We calculated the ionisation energy and band gap for 10 films that contain lutetium with HSE06@PBE in GPAW 26.7.0. The results are given in the table. We took the crystal structures as previously relaxed with PBE.

| crystal | crystal structure | film | ionisation energy (eV) | band gap (eV) |
|---|---|---|---|---|
| LuF3(10-10) | P-3m1 | 10.1 Å | 11.06 | 9.2 |
| Lu2Si2O7(110) | C2/m | 15.9 Å | 8.04 | 5.9 |
| LuTaO4(001) | P2/c | 7.9 Å | 7.59 | 5.0 |
| LaLuS3(100) | P2_1/m | 6.9 Å | 6.05 | 3.3 |
| LuYO3(11-20) | P3m1 | 7.2 Å | 5.82 | 4.3 |
| NaLuO2(001) | I4_1/amd | 10.1 Å | 5.77 | 4.5 |
| Lu2Si3N4O3(100) | P-42_1m | 11.4 Å | 5.59 | 2.7 |
| RbLuSe2(11-20) | R-3m | 8.3 Å | 5.05 | 3.0 |
| LuGa3O6(0001) | – | 9 Å, Lu at the surface | 4.38 | 3.2 |
| LuN(001) | rock salt | 4.7 Å | 3.81 | 1.7 |

In this set, the ionisation energy ranged from 3.81 eV for LuN(001) to 11.06 eV for LuF3(10-10). On the whole, the band gap was larger where the ionisation energy was higher. For LaLuS3(100) compared with NaLuO2(001), the tendency was reversed. The ionisation energy was 6.05 eV against 5.77 eV, while the band gap was 3.3 eV against 4.5 eV, so LaLuS3(100) had the higher ionisation energy and still the smaller band gap. We also recorded an exception for Lu2Si3N4O3(100) against LuGa3O6(0001). With ionisation energy values of 5.59 eV and 4.38 eV, Lu2Si3N4O3(100) was the one with the higher ionisation energy, but its band gap (2.7 eV) was smaller than that of LuGa3O6(0001) (3.2 eV).